**Crystals that contain indium and their calculated formation energy, density and mean nearest-neighbour distance**

The table lists the formation energy, density and mean nearest-neighbour distance of 12 crystals that contain indium. All values were calculated with PBE+D3 in CP2K 2026.2.

```
crystal         structure  formation energy (eV/atom)  density (g/cm³)  mean nearest-neighbour distance (Å)
GaInSbAs             P3m1                       -0.13             5.34                                2.644
AlGa2InBi2As2          Pm                       -0.14             6.02                                2.577
Ga3InSb4             Amm2                       -0.16             5.38                                2.706
GaIn2Sb2As           Imm2                       -0.16             5.44                                2.643
Al3In5Sb4As2P2         Cm                       -0.21             4.83                                2.574
GaInAs2            Pmc2_1                       -0.29             5.28                                2.526
Ga3In2As4P            R3m                       -0.31             5.10                                2.484
AlGaIn2Se6          P-6m2                       -0.50             5.30                                2.592
SrLiAlIn2P4         P-42m                       -0.56             3.51                                2.524
GaInS2             P6_3mc                       -0.68             4.27                                2.450
Al4GaInN6              Cm                       -1.06             4.52                                1.916
AlGaIn2O6              Cm                       -1.89             5.87                                1.943
```

Crystals with a larger mean nearest-neighbour distance tend to have a higher formation energy. The trend does not hold for AlGaIn2Se6 relative to Al3In5Sb4As2P2. The mean nearest-neighbour distance is larger for AlGaIn2Se6 (2.592 Å) than for Al3In5Sb4As2P2 (2.574 Å). The formation energy of AlGaIn2Se6 (-0.50 eV/atom) is nonetheless lower than that of Al3In5Sb4As2P2 (-0.21 eV/atom).